This data set holds 10 crystals with the hcp structure with their lattice parameter a, density, Fermi velocity and density of states near the Fermi level, all calculated with MS2 using VASP.

```
crystal   a (Å)  density (g/cm³)  mean Fermi velocity (×10⁵ m/s)  DOS within 0.2 eV of the Fermi level (states/eV per atom)
Cd       2.9496             8.79                            14.5                                                        0.2
Au       2.8547            19.32                            13.0                                                        0.3
Li       3.0278             0.58                             7.8                                                        0.5
Hf       3.1612            13.74                             3.9                                                        0.7
Zr       3.2278             6.54                             3.6                                                        0.9
Ir       2.7125            22.77                             5.6                                                        1.1
Mo       2.7379            10.03                             5.4                                                        1.2
Lu       3.4733            10.52                             3.3                                                        1.6
La       3.7378             6.36                             3.6                                                        1.8
Pd       2.7118            12.05                             2.9                                                        2.0
```

A higher density of states near the Fermi level tended to go with a lower Fermi velocity in this table. An example that did not follow was Ir against Hf. The density of states near the Fermi level was 1.1 states/eV per atom for Ir and 0.7 states/eV per atom for Hf, yet the Fermi velocity of Ir (5.6 ×10⁵ m/s) was higher than that of Hf (3.9 ×10⁵ m/s). The highest Fermi velocity in the table belonged to Cd (14.5 ×10⁵ m/s), the lowest to Pd (2.9 ×10⁵ m/s).